### Table of crystals that contain beryllium with maximum atomic spin moment and mean nearest-neighbour distance

The following table holds maximum atomic spin moment and mean nearest-neighbour distance of 6 crystals that contain beryllium, as computed with PBEsol in VASP.

\begin{tabular}{lrr}
\hline
crystal & max. spin moment of an atom (μB) & mean nearest-neighbour distance (Å) \\
\hline
BeFeCo2 (Heusler) & 2.390 & 2.3289 \\
MnBe3AgAu3 (R3) & 3.698 & 2.4438 \\
BeFeCo2 (P4/mmm) & 2.405 & 2.3321 \\
CrBe2Co (Heusler) & 2.129 & 2.2913 \\
VBe12 (I4/mmm) & 0.324 & 2.1403 \\
MnBe3CdAu3 (R3) & 3.651 & 2.4357 \\
\hline
\end{tabular}

The order by maximum atomic spin moment and the order by mean nearest-neighbour distance match completely. For the mean nearest-neighbour distance, MnBe3AgAu3 leads the table with 2.4438 Å, and VBe12 comes last with 2.1403 Å.